For 10 crystals of space group R32, the minimum direct gaps were calculated with LDA using CP2K 2026.2, and the table gives the results. All calculations use structures previously relaxed with PBE. Unlike the other columns, the mean atomic mass follows directly from the formula.

| crystal | mean atomic mass (u) | minimum direct gap (eV) |
|---|---|---|
| LaCr2BO6 | 34.97 | 1.188 |
| AlBiO3 | 56.79 | 1.220 |
| YAl2InO6 | 35.37 | 2.087 |
| LaAl2BiO6 | 49.78 | 2.380 |
| Al5GaN6 | 24.06 | 2.777 |
| ScInO3 | 41.55 | 2.829 |
| ScAl5N6 | 21.99 | 2.856 |
| ScGaO3 | 32.54 | 3.597 |
| Al5BN6 | 19.15 | 3.614 |
| ScAlO3 | 23.99 | 4.328 |

Where the mean atomic mass is higher, the minimum direct gap is usually smaller. Compare LaAl2BiO6 with LaCr2BO6: the mean atomic mass is 49.78 u against 34.97 u, while the minimum direct gap is 2.380 eV against 1.188 eV, so LaAl2BiO6 has the larger minimum direct gap despite the higher mean atomic mass. Al5GaN6 and ScAlO3 have nearly the same mean atomic mass, 24.06 u and 23.99 u, but clearly different minimum direct gaps: 2.777 eV and 4.328 eV.